Films with (11-20) faces: work function, density of states near the Fermi level and surface energy

The table below gives the calculated work function, density of states near the Fermi level and surface energy of 9 films with (11-20) faces, obtained with PBE in PySCF.

| crystal | crystal structure | film | work function (eV) | DOS within 0.2 eV of the Fermi level (states/eV per atom) | surface energy (J/m²) |
|---|---|---|---|---|---|
| BaSi2(11-20) | CdI2 type | 8.2 Å | 3.23 | 0.314 | 0.438 |
| SiGe2Pb(11-20) | R3m | 6.3 Å | 4.23 | 0.268 | 0.490 |
| InAgAu3(11-20) | P3m1 | 6.9 Å | 4.57 | 0.405 | 0.624 |
| AuPdSn2(11-20) | P-3m1 | 8.5 Å | 4.39 | 0.648 | 0.773 |
| AlAg(11-20) | R-3m | 5.9 Å | 4.04 | 0.306 | 0.803 |
| SnGeSiC(11-20) | R3m | 5.7 Å | 4.64 | 0.479 | 1.081 |
| MoN(11-20) | WC type | 4.3 Å | 4.22 | 0.739 | 2.070 |
| MoP(11-20) | WC type | 8.1 Å | 4.70 | 0.917 | 2.467 |
| NbN(11-20) | WC type | 4.4 Å | 3.89 | 0.821 | 2.948 |

The density of states near the Fermi level ranges from 0.268 states/eV per atom for SiGe2Pb(11-20) to 0.917 states/eV per atom for MoP(11-20). On the whole, the surface energy is higher where the density of states near the Fermi level is higher. Not every pair fits. InAgAu3(11-20) has a density of states near the Fermi level of 0.405 states/eV per atom and AlAg(11-20) one of 0.306 states/eV per atom, yet the surface energy of InAgAu3(11-20) (0.624 J/m²) is lower than that of AlAg(11-20) (0.803 J/m²). The 3 crystals that contain silicon have a mean density of states near the Fermi level of 0.354 states/eV per atom, against 0.639 states/eV per atom for the rest.